Overview of change in volume per atom and distance to the site's neighbours in point defects in crystals that contain arsenic

Here you will find 10 point defects in crystals that contain arsenic together with their change in volume per atom and distance to the site's neighbours. Every value comes from a PBE calculation run in VASP.

\begin{tabular}{lrrrr}
\hline
crystal & crystal structure & defect & change in volume (\%) & mean distance to neighbours (Å) \\
\hline
AlInBiAs & P3m1 & Be-doped, cell of 36 atoms & -1.65 & 2.4874 \\
AlGa3InAs5 & Imm2 & 20\% Si & -0.90 & 2.4715 \\
AlGaSbAs & P3m1 & 25\% Si & -0.71 & 2.4416 \\
In4As3P & P-42m & 16.7\% S, +1.6\% biaxial strain in the (001) plane & 0.32 & 2.7179 \\
Ga2In3As2P3 & R3m & 11.1\% Si & 0.32 & 2.5621 \\
Ga2InAsP2 & I-4m2 & S-doped, cell of 30 atoms & 0.48 & 2.5063 \\
Al2GaAs2P & I-4m2 & 25\% Se & 1.01 & 2.5747 \\
Ga5As3P2 & R3m & Se-doped, cell of 30 atoms & 1.65 & 2.5798 \\
MgVAs2 & P6\_3/mmc & Au-doped, cell of 32 atoms & 2.27 & 2.6421 \\
ZrAs2 & Pnma & Bi-doped, cell of 24 atoms & 2.37 & 2.9963 \\
\hline
\end{tabular}

The distance to the site's neighbours spans from 2.4416 Å for AlGaSbAs with 25% Si up to 2.9963 Å for Bi-doped ZrAs2. Crystals with a larger change in volume per atom tend to have a larger distance to the site's neighbours as well, though not in every case.

One exception is Al2GaAs2P with 25% Se. Its change in volume per atom is larger than that of In4As3P with 16.7% S (1.01 % against 0.32 %), yet its distance to the site's neighbours is smaller (2.5747 Å against 2.7179 Å). The mean distance to the site's neighbours is 2.5227 Å for the 6 crystals that contain gallium and 2.7109 Å for all the others.